### Density and volume per atom for a set of crystals that contain cadmium

This section reports the density and volume per atom of 8 crystals that contain cadmium. The values were computed at the MACE-MPA-0 level using MACE 0.3.16. The mean atomic mass is not a calculated result. It follows directly from the chemical formula.

```json
[
  {"crystal": "Cd3HgO4", "structure": "C2/m", "density (g/cm³)": 8.7, "mean atomic mass (u)": 75.2, "volume per atom (Å³)": 14.41},
  {"crystal": "MgZn3Cd2O6", "structure": "Pm", "density (g/cm³)": 6.5, "mean atomic mass (u)": 45.1, "volume per atom (Å³)": 11.61},
  {"crystal": "CdSnSe2", "structure": "P4/mmm", "density (g/cm³)": 6.3, "mean atomic mass (u)": 97.3, "volume per atom (Å³)": 25.60},
  {"crystal": "CdGeCO", "structure": "P3m1", "density (g/cm³)": 5.8, "mean atomic mass (u)": 53.3, "volume per atom (Å³)": 15.16},
  {"crystal": "Li2CdSn", "structure": "Heusler", "density (g/cm³)": 5.4, "mean atomic mass (u)": 61.2, "volume per atom (Å³)": 18.90},
  {"crystal": "CdHBrO", "structure": "P6_3mc", "density (g/cm³)": 5.0, "mean atomic mass (u)": 52.3, "volume per atom (Å³)": 17.39},
  {"crystal": "MgCd2Te3", "structure": "Pm", "density (g/cm³)": 4.8, "mean atomic mass (u)": 105.3, "volume per atom (Å³)": 36.16},
  {"crystal": "Zn5CdSe3S3", "structure": "P3m1", "density (g/cm³)": 4.7, "mean atomic mass (u)": 64.4, "volume per atom (Å³)": 22.96}
]
```

- The volume per atom ranges from 11.61 Å³ for MgZn3Cd2O6 to 36.16 Å³ for MgCd2Te3.
- Where the volume per atom is larger, the mean atomic mass is mostly higher too.
- Li2CdSn and Cd3HgO4 run against this tendency. Li2CdSn has the larger volume per atom (18.90 Å³ against 14.41 Å³), yet its mean atomic mass is lower (61.2 u against 75.2 u).